## Crystals of space group P-43m: maximum zone-centre phonon frequency without LO shift, volume per atom and elastic constant C12

Given below are maximum zone-centre phonon frequency without LO shift, volume per atom and elastic constant C12 of 8 crystals of space group P-43m, as calculated with PET-OMat-S using UPET 0.3.1. The mean atomic mass is not a calculated result. It follows from the formula.

| crystal | max. phonon at Γ, no LO shift (cm⁻¹) | mean atomic mass (u) | volume per atom (Å³) | C12 (GPa) |
|---|---|---|---|---|
| Na3YZnSe4 | 251.0 | 60 | 28.5 | 28.1 |
| Mg3Cu3Bi4 | 183.2 | 110 | 27.6 | 41.1 |
| Mg3Cu3Sb4 | 229.3 | 75 | 24.7 | 45.0 |
| Mg3Cu3As4 | 270.0 | 56 | 20.3 | 52.6 |
| Mg3Cu3P4 | 351.5 | 39 | 18.0 | 58.8 |
| Ta4GeC3 | 654.0 | 104 | 16.4 | 141.9 |
| Sc3GaN4 | 616.5 | 33 | 13.9 | 122.3 |
| W3SiC4 | 725.9 | 78 | 12.4 | 211.2 |

Where the volume per atom is larger, the elastic constant C12 is usually lower. Compare Ta4GeC3 (volume per atom 16.4 Å³, elastic constant C12 141.9 GPa) with Sc3GaN4 (volume per atom 13.9 Å³, elastic constant C12 122.3 GPa). Ta4GeC3 has the larger volume per atom, yet the higher elastic constant C12.